**Table of lattice parameter b and formation energy, crystals of space group P2/m that contain germanium**

This table covers 13 crystals of space group P2/m that contain germanium. The columns give lattice parameter b and formation energy, calculated with PBEsol in GPAW 26.7.0. The mean atomic mass follows directly from the formula. It was not calculated.

| crystal | b (Å) | formation energy (eV/atom) | mean atomic mass (u) |
|---|---|---|---|
| Ge2Sn4Te3Se3 | 4.23 | -0.2571 | 103 |
| Ge5Sn | 4.12 | 0.0328 | 80 |
| Si5Ge | 3.88 | 0.0107 | 36 |
| ZrHfTi2Ge4 | 3.80 | -0.5609 | 82 |
| TiTa2VGe4 | 3.62 | -0.1035 | 94 |
| Ti4Si3Ge | 3.62 | -0.5895 | 44 |
| GeSn3O8 | 3.14 | -1.7338 | 46 |
| Hf2GeSnO8 | 3.13 | -2.5898 | 56 |
| HfGe4SnO8 | 3.13 | -1.7445 | 51 |
| Hf2TiGeO8 | 3.08 | -2.9152 | 50 |
| ZrTiGe2O8 | 2.98 | -2.4720 | 34 |
| ZrSiGe2O8 | 2.93 | -2.3456 | 33 |
| ZrSi2GeO8 | 2.87 | -2.5581 | 29 |

Ge2Sn4Te3Se3 has the largest lattice parameter b in the table, 4.23 Å. The smallest lattice parameter b belongs to ZrSi2GeO8, with 2.87 Å. A larger lattice parameter b mostly goes with a higher formation energy. Hf2GeSnO8 does not follow this. Its lattice parameter b is larger than that of ZrSiGe2O8, 3.13 Å against 2.93 Å. Yet its formation energy is lower: -2.5898 eV/atom against -2.3456 eV/atom.